## Mean nearest-neighbour distance and formation energy across a set of crystals that contain molybdenum

Each row of the table is one of 16 crystals that contain molybdenum, and the columns give the mean nearest-neighbour distance and formation energy. These values were obtained by calculation with PBE+D3(BJ) in GPAW.

```
crystal	structure	mean nearest-neighbour distance (Å)	formation energy (eV/atom)
WMoSeS3	Pm	2.4217	-0.90
CrMoGe2Te6	R3	2.6023	-0.08
NbMoS4	C2/m	2.4164	-1.09
Mo2TeS3	P2_1/m	2.4482	-0.81
NbMo3Se5S3	Pm	2.4589	-0.84
Mo2TeSe3	Cm	2.5564	-0.57
Nb3MoS8	P-6m2	2.4485	-1.13
Mo2Se3S	P2/m	2.4613	-0.77
WMo3TeSe7	P3m1	2.5445	-0.59
NbMo3S8	Pmm2	2.4084	-1.05
ZrMoPI	Pmm2	2.6412	-0.50
W3MoSe8	Pm	2.5429	-0.49
V2Mo2Se3S5	P3m1	2.4038	-0.89
Mo2SeS3	C2/m	2.4178	-0.93
Nb2WMoS8	Cm	2.4164	-1.09
ReMoSe2S2	Pm	2.4251	-0.58
```

Scanning the mean nearest-neighbour distance column, you will find the largest value for ZrMoPI, at 2.6412 Å, and the smallest for V2Mo2Se3S5, at 2.4038 Å. A crystal with a larger mean nearest-neighbour distance will, more often than not, also have a higher formation energy. Not every pair follows this rule. Nb3MoS8 has a larger mean nearest-neighbour distance than V2Mo2Se3S5 (2.4485 Å against 2.4038 Å), yet its formation energy is lower: -1.13 eV/atom against -0.89 eV/atom. We can also point to NbMo3Se5S3 and ReMoSe2S2 as an exception. The values of mean nearest-neighbour distance are 2.4589 Å and 2.4251 Å, so NbMo3Se5S3 has the larger mean nearest-neighbour distance. Its formation energy, though, is lower than that of ReMoSe2S2, with -0.84 eV/atom against -0.58 eV/atom. A close match in mean nearest-neighbour distance does not mean a close match in formation energy. With 2.4164 Å and 2.4251 Å, NbMoS4 and ReMoSe2S2 are nearly equal in mean nearest-neighbour distance, yet their formation energy is -1.09 eV/atom and -0.58 eV/atom.